The band gap, density and volume per atom of 10 crystals of space group I4/mmm that contain nitrogen were computed at the PBEsol level with SIESTA. The table below gives the results.

| crystal | band gap (eV) | density (g/cm³) | volume per atom (Å³) |
|---|---|---|---|
| Ti3Mo2N5 | 0.00 | 7.006 | 9.61 |
| Hf2Ti3N5 | 0.00 | 9.171 | 10.33 |
| Sc2In2As3N | 0.00 | 5.896 | 19.66 |
| LaN2 | 0.00 | 6.511 | 14.19 |
| Sr2CaN2 | 0.00 | 3.747 | 21.57 |
| Ba2CdN2 | 0.29 | 5.956 | 23.15 |
| Y2ScInN4 | 0.52 | 6.137 | 13.31 |
| Ca2ZnN2 | 0.64 | 3.679 | 15.66 |
| Zr2N2O | 1.48 | 4.267 | 17.63 |
| Li2CN2 | 3.77 | 1.480 | 12.10 |

Crystals with a larger band gap mostly had a lower density. Y2ScInN4 and Sr2CaN2 went against this tendency. Y2ScInN4 had the larger band gap (0.52 eV against 0.00 eV), yet its density (6.137 g/cm³) was higher than that of Sr2CaN2 (3.747 g/cm³).